# Formation energy and volume per atom of crystals of 5 elements

The formation energy and volume per atom given here for 14 crystals of 5 elements were calculated, with r2SCAN as the method and GPAW 26.7.0 as the code.

| crystal | structure | formation energy (eV/atom) | volume per atom (Å³) |
|---|---|---|---|
| RbCdCO3F | P-6m2 | -1.89 | 14.513 |
| ZrHfTi2Nb2N6 | C2 | -1.65 | 10.744 |
| Cs2SnPbBr4Cl2 | I4/mmm | -1.59 | 38.830 |
| CsSnIBrCl | P4/mmm | -1.41 | 40.983 |
| ZnBeGaCuS4 | I-4 | -0.91 | 17.769 |
| Ta2Nb2WMoP6 | Amm2 | -0.90 | 15.416 |
| Ti4PdPt3Si2Sn2 | Cmm2 | -0.88 | 18.254 |
| ZrHfTi2Si2Ge2 | Pm | -0.78 | 16.635 |
| ZnCuAgSnS4 | I-4 | -0.54 | 21.318 |
| MgZn2Al3Sb3Te3 | Cm | -0.48 | 29.711 |
| Ti4NbW2MoSi8 | Amm2 | -0.33 | 14.828 |
| Ti2TaNbCu2Ru2 | Pmmm | -0.25 | 14.981 |
| Ag2HgSnTe2S2 | Fmm2 | -0.23 | 29.157 |
| Al2In4B2Sb3As5 | Amm2 | -0.11 | 24.934 |

For these crystals, knowing the formation energy tells you little about the volume per atom. Al2In4B2Sb3As5 has the highest formation energy in the table, -0.11 eV/atom, and RbCdCO3F the lowest, -1.89 eV/atom.